For 10 films with (001) faces, the table shows density of states near the Fermi level and work function. These are results of PBE calculations run in SIESTA. Relaxation of the structures was done first, with PBEsol.

| crystal | crystal structure | film | DOS within 0.2 eV of the Fermi level (states/eV per atom) | work function (eV) |
|---|---|---|---|---|
| TaC(001) | rock salt | 11.1 Å | 0.32 | 3.406 |
| LaTiO3(001) | Pnma | 11.0 Å | 0.39 | 2.319 |
| MnSe(001) | rock salt | 5.2 Å | 0.39 | 4.376 |
| TiAl2(001) | I4_1/amd | 18.1 Å | 0.44 | 3.998 |
| IrSi(001) | Pnma | 9.4 Å | 0.51 | 4.639 |
| NiRuGe2(001) | P2_1 | 14.2 Å | 0.53 | 4.337 |
| TiSiGe(001) | P2/c | 6.0 Å | 0.69 | 4.491 |
| FeCo(001) | Imma | 11.9 Å | 0.72 | 4.665 |
| TaW6(001) | C2/m | 7.0 Å | 0.76 | 3.495 |
| TiW(001) | P2_1/m | 10.3 Å | 1.37 | 2.757 |

There is no clear relation between the work function and the density of states near the Fermi level in this table.